# Computed work function and density of states near the Fermi level for films that contain platinum

Below are the work function and density of states near the Fermi level for 10 films that contain platinum. I computed every value with HSE06 in the unnamed plane-wave code. Geometries: relaxed earlier with r2SCAN, then kept fixed for these calculations.

```json
[
  {"crystal": "Pt3Rh(111)", "crystal structure": "Cu3Au type", "film": "6.7 Å", "work function (eV)": 5.815, "DOS within 0.2 eV of the Fermi level (states/eV per atom)": 1.29},
  {"crystal": "Pd2Pt7(0001)", "crystal structure": "P-31m", "film": "6.8 Å", "work function (eV)": 6.034, "DOS within 0.2 eV of the Fermi level (states/eV per atom)": 1.03},
  {"crystal": "Ni2PtRu3(100)", "crystal structure": "Pmma", "film": "7.4 Å", "work function (eV)": 5.022, "DOS within 0.2 eV of the Fermi level (states/eV per atom)": 0.85},
  {"crystal": "Pt3O4(111)", "crystal structure": "Pm-3n", "film": "8.1 Å", "work function (eV)": 5.869, "DOS within 0.2 eV of the Fermi level (states/eV per atom)": 0.55},
  {"crystal": "PtAs(10-10)", "crystal structure": "NiAs type", "film": "6.7 Å", "work function (eV)": 5.056, "DOS within 0.2 eV of the Fermi level (states/eV per atom)": 0.54},
  {"crystal": "Pt4B(0001)", "crystal structure": "R-3m", "film": "21.0 Å", "work function (eV)": 5.590, "DOS within 0.2 eV of the Fermi level (states/eV per atom)": 0.51},
  {"crystal": "BaPtSi3(100)", "crystal structure": "I4mm", "film": "4.4 Å", "work function (eV)": 3.435, "DOS within 0.2 eV of the Fermi level (states/eV per atom)": 0.40},
  {"crystal": "ThPt2B2C(100)", "crystal structure": "I4/mmm", "film": "5.7 Å", "work function (eV)": 4.337, "DOS within 0.2 eV of the Fermi level (states/eV per atom)": 0.39},
  {"crystal": "PtSi(110)", "crystal structure": "Pnma", "film": "6.1 Å", "work function (eV)": 4.955, "DOS within 0.2 eV of the Fermi level (states/eV per atom)": 0.30},
  {"crystal": "Al6NiCuPt2(11-20)", "crystal structure": "P3m1", "film": "8.3 Å", "work function (eV)": 4.839, "DOS within 0.2 eV of the Fermi level (states/eV per atom)": 0.29}
]
```

The density of states near the Fermi level runs from 0.29 states/eV per atom for Al6NiCuPt2(11-20) up to 1.29 states/eV per atom for Pt3Rh(111). As a rough rule, a higher density of states near the Fermi level comes with a larger work function in these crystals. I note Ni2PtRu3(100) as an exception. Against Pt4B(0001), it has the higher density of states near the Fermi level (0.85 states/eV per atom against 0.51 states/eV per atom), while its work function is smaller (5.022 eV against 5.590 eV).